Table of crystals of two elements with their degree of spin polarisation near the Fermi level, maximum atomic spin moment and elastic constant C11

Calculations with PBE, run in GPAW, provide the degree of spin polarisation near the Fermi level, maximum atomic spin moment and elastic constant C11 of the 7 crystals of two elements in the table below.

```
crystal             degree of spin polarisation (%)  max. spin moment of an atom (μB)  C11 (GPa)
Co3Ru (Cu3Au type)                              5.9                             1.070        317
TaFe3 (Fm-3m)                                  11.3                             2.603        284
Fe3Ge (Fm-3m)                                  18.5                             2.529        182
MnAl (P4/mmm)                                  39.3                             2.305        290
CoPd3 (Cu3Au type)                             68.8                             2.067        222
MnRh (CsCl type)                               79.8                             3.403        264
FeCu3 (Cu3Au type)                             83.8                             2.613        154
```

The elastic constant C11 ranges from 154 GPa for FeCu3 to 317 GPa for Co3Ru. The degree of spin polarisation near the Fermi level and the elastic constant C11 tend to move in opposite directions: a higher degree of spin polarisation near the Fermi level usually comes with a lower elastic constant C11. The tendency does not hold for MnRh and Fe3Ge. Although MnRh has a higher degree of spin polarisation near the Fermi level (79.8 % against 18.5 %), its elastic constant C11 is higher than that of Fe3Ge (264 GPa against 182 GPa). The 3 crystals that contain iron have a mean elastic constant C11 of 207 GPa, the others a mean of 273 GPa.